### Sheets that contain tin: energy above the bulk and band gap

For 10 sheets that contain tin the calculated energy above the bulk and band gap are given below. The calculations used r2SCAN+D3(BJ) and were run in GPAW.

```
crystal             form  energy above the bulk (J/m²)  band gap (eV)
ZnSn5O6     single layer                          0.43          2.969
Pt2Sn2SeS7  single layer                          0.31          1.851
SnS2            3 layers                          0.29          1.802
PtSn2Se5S       2 layers                          0.31          1.536
GeSnS4          3 layers                          0.30          1.527
ZrSn2S6     single layer                          0.29          1.357
TiSn2S6         2 layers                          0.32          0.845
TaSnSe2S2   single layer                          0.32          0.000
TiSnSe2S2   single layer                          0.32          0.000
Sn2AsPCl2       3 layers                          0.35          0.000
```

There is no clear link between energy above the bulk and band gap in this set.